Distance to the site's neighbours and change in volume per atom of point defects in crystals that contain sulfur

We calculated the distance to the site's neighbours and change in volume per atom of 10 point defects in crystals that contain sulfur with PET-OMAD-S+D3(BJ), using UPET, and the results are collected in the following table.

```
crystal         crystal structure                                                                defect  mean distance to neighbours (Å)  change in volume (%)
Bi2S2O                     P4/nmm                                                                25% Sb                             2.25                 -1.92
Cd2Hg4Te3S3                  P3m1                                                              8.33% Ga                             2.34                 -0.90
Hg4Te3S                     P-43m                                             P-doped, cell of 32 atoms                             2.43                 -2.32
KAg2PS4                     I-42m                                                              12.5% Mg                             2.46                  0.14
CdZnS2                      P-4m2                                                              12.5% In                             2.47                  0.61
GaS                          R-3m  Cl-doped, +2.4% biaxial strain in the (0001) plane, cell of 64 atoms                             2.55                  0.38
WMoSeS3                        Pm                                            Br-doped, cell of 24 atoms                             2.55                  0.20
Zn4Cd8Te4Se5S3                 P1                                                              12.5% Au                             2.60                 -1.34
InAgS2                      I-42d                                            Pb-doped, cell of 32 atoms                             2.69                  1.39
MgZn5Te3S3                   P3m1                                             I-doped, cell of 36 atoms                             2.84                  2.34
```

For most of the crystals, a larger change in volume per atom goes together with a larger distance to the site's neighbours. One departure from the trend involves CdZnS2 with 12.5% In and Zn4Cd8Te4Se5S3 with 12.5% Au: CdZnS2 with 12.5% In has the larger change in volume per atom of the two (0.61 % versus -1.34 %) but the smaller distance to the site's neighbours (2.47 Å versus 2.60 Å). Among the crystals considered, I-doped MgZn5Te3S3 has the largest change in volume per atom (2.34 %) and P-doped Hg4Te3S the smallest (-2.32 %).